## Calculated minimum optical phonon frequency and longitudinal speed of sound for crystals of space group Immm

The table lists minimum optical phonon frequency and longitudinal speed of sound for 10 crystals of space group Immm, calculated with SevenNet-0 in SevenNet 0.13.0.

| crystal | min. optical phonon at Γ (cm⁻¹) | longitudinal speed of sound (km/s) |
|---|---|---|
| Gd2TiN3 | −277 | 5.7 |
| Sc4AlN5 | −134 | 9.3 |
| Zr4NbN5 | −98 | 7.3 |
| Ti4WN5 | −71 | 7.6 |
| Ti2CrN3 | 19 | 7.9 |
| Zr2Ti2CrN5 | 56 | 7.9 |
| Mg4CdO5 | 82 | 7.3 |
| Ti4TaN5 | 92 | 7.9 |
| Hf3C2N | 102 | 5.8 |
| HfTi2N3 | 128 | 7.2 |

Across these entries the minimum optical phonon frequency and the longitudinal speed of sound vary without a clear pattern between them. The minimum optical phonon frequency spans −277 cm⁻¹ (Gd2TiN3) to 128 cm⁻¹ (HfTi2N3). Any frequency listed below zero is imaginary, which means this form of the structure is not stable.